**Crystals that contain lanthanum: band gaps**

Below you'll find 10 crystals that contain lanthanum with their band gaps. These are calculated values. The method was LDA, run in the unnamed plane-wave code. Unlike the other columns, the mean atomic mass is fixed by the formula.

\begin{tabular}{lrr}
\hline
crystal & mean atomic mass (u) & band gap (eV) \\
\hline
LaCrO3 (cubic perovskite) & 48 & 0.55 \\
LaPd (Cmcm) & 123 & 0.00 \\
LaMg2 (cubic Laves) & 63 & 0.00 \\
LaTiO2N (Pmma) & 47 & 0.68 \\
La3SbO3 (C2/m) & 84 & 0.66 \\
La2O3 (Ia-3) & 65 & 3.33 \\
LaIr2Si2 (I4/mmm) & 116 & 0.00 \\
La2S3 (Pnma) & 75 & 0.73 \\
LaI3 (Cmcm) & 130 & 1.54 \\
LaPt4Ge12 (Im-3) & 105 & 0.00 \\
\hline
\end{tabular}

For the 4 crystals that contain oxygen, I get a mean band gap of 1.31 eV. The remaining ones give 0.38 eV. There is no clear link between mean atomic mass and band gap among these crystals.